Calculations with PBE in Quantum ESPRESSO give the lattice parameter a, density and formation energy of the 10 crystals of space group I4mm that contain sulfur listed below. The mean atomic mass is not a calculated result. It follows directly from the formula.

```
crystal     mean atomic mass (u)   a (Å)  density (g/cm³)  formation energy (eV/atom)
SnPb4SeS4                  115.5  4.2583            6.971                       -0.52
HfMoS5                      62.1  6.4801            2.939                       -0.47
Pb5Te2SeS2                 143.4  4.4349            7.492                       -0.45
Pb5Te3SeS                  153.0  4.5346            7.733                       -0.44
SnPb2TeS2                  120.8  4.2728            6.531                       -0.42
ZnPb2TeS2                  111.9  4.0753            6.397                       -0.30
VMoS5                       43.9  6.2442            2.390                       -0.24
HgPb2TeS2                  134.5  4.1883            7.500                       -0.22
Hg5Te2SeS2                 140.1  4.1716            9.151                        0.03
RuMoS5                      51.0  6.2660            2.719                        0.13
```

In general, the density is higher where the mean atomic mass is higher, though not in every case. Compare Pb5Te2SeS2 with HgPb2TeS2: a higher mean atomic mass for Pb5Te2SeS2 (143.4 u against 134.5 u) comes with a lower density (7.492 g/cm³ against 7.500 g/cm³). Of all entries, Hg5Te2SeS2 shows the highest density and VMoS5 the lowest density. Among the 3 crystals that contain molybdenum, the mean density is 2.683 g/cm³. The other crystals give a mean of 7.396 g/cm³.